### Results for crystals that contain sodium: density and volume per atom

The following table contains calculated values of the density and volume per atom for 14 crystals that contain sodium. The calculations were performed in UPET with PET-OMat-S. It should be kept in mind that the mean atomic mass follows from the composition and was not calculated.

```
crystal	mean atomic mass (u)	density (g/cm³)	volume per atom (Å³)
Na4ZnFe3As4 (Pmm2)	52.05	4.573	18.9
NaLiSe (half-Heusler)	36.30	2.646	22.8
Na6CdSn2 (C2/m)	54.20	2.977	30.2
Na3In (I4/mmm)	45.95	2.507	30.4
NaCoO2 (P6_3/mmc)	28.48	4.904	9.6
Na2LiNi3O6 (P-1)	27.08	4.617	9.7
Na2SbH2Cl (Pm)	34.20	2.436	23.3
K2NaAlP2 (Ibam)	31.69	2.042	25.8
NaVH3O (P-1)	15.49	2.350	10.9
Na2SeO4 (Fddd)	26.99	3.066	14.6
Na2FeO3 (Cmc2_1)	24.97	2.818	14.7
NaAlO2 (Pna2_1)	20.49	2.673	12.7
Na3AsP2H18 (P-3m1)	9.33	1.675	9.3
Na2VF6 (P-31m)	23.43	2.902	13.4
```

As a rule, though not without exceptions, the crystals with the higher mean atomic mass are also those with the larger volume per atom. One exception is NaCoO2, compared with Na2VF6. Although the mean atomic mass of NaCoO2 is higher (28.48 u against 23.43 u), its volume per atom (9.6 Å³) is smaller than that of Na2VF6 (13.4 Å³). The comparison of Na4ZnFe3As4 with K2NaAlP2 also runs counter to the tendency, since Na4ZnFe3As4 has a higher mean atomic mass than K2NaAlP2, 52.05 u against 31.69 u, but its volume per atom of 18.9 Å³ is smaller than the 25.8 Å³ found for K2NaAlP2. The volume per atom ranges from 9.3 Å³ for Na3AsP2H18 to 30.4 Å³ for Na3In.